Results for crystals that contain manganese: maximum zone-centre phonon frequencies without LO shift

I computed the maximum zone-centre phonon frequencies without LO shift for 12 crystals that contain manganese with MACE-MPA-0, using MACE, and collect the results in the following table. Unlike the other columns, the mean atomic mass comes from the formula and not from any calculation.

| crystal | structure | max. phonon at Γ, no LO shift (cm⁻¹) | mean atomic mass (u) |
|---|---|---|---|
| MnFePd5Pt | Pmmm | 206.4 | 104.7 |
| Mn2PdPt | Pmmm | 235.6 | 102.8 |
| MnNi9PtRu | P4mm | 239.0 | 73.3 |
| Mn6TeSe5 | R32 | 171.3 | 71.0 |
| Mn5NiGeSn | Amm2 | 233.8 | 65.6 |
| MnFe2Co4Ni5 | Pmm2 | 249.2 | 58.0 |
| Mn2AlGa2 | Cmmm | 289.1 | 55.3 |
| La2VMnO6 | P4/mmm | 575.0 | 48.0 |
| Mn2Al | I4/mmm | 260.2 | 45.6 |
| MnCdO3 | I4/mcm | 515.9 | 43.1 |
| Ti2MnCN2 | P3m1 | 569.6 | 31.8 |
| MnAl2B6 | R-3m | 775.4 | 19.3 |

- I find the highest maximum zone-centre phonon frequency without LO shift for MnAl2B6 (775.4 cm⁻¹) and the lowest for Mn6TeSe5 (171.3 cm⁻¹).
- The mean atomic mass and the maximum zone-centre phonon frequency without LO shift tend to move in opposite directions: where the mean atomic mass is higher, the maximum zone-centre phonon frequency without LO shift is mostly lower.
- The tendency does not hold for Mn2PdPt and Mn6TeSe5: although the mean atomic mass of Mn2PdPt (102.8 u) is higher than that of Mn6TeSe5 (71.0 u), the maximum zone-centre phonon frequency without LO shift of Mn2PdPt (235.6 cm⁻¹) is higher than that of Mn6TeSe5 (171.3 cm⁻¹).
- Split into two groups, the table gives a mean maximum zone-centre phonon frequency without LO shift of 227.0 cm⁻¹ for the 3 crystals that contain platinum and 404.4 cm⁻¹ for all others.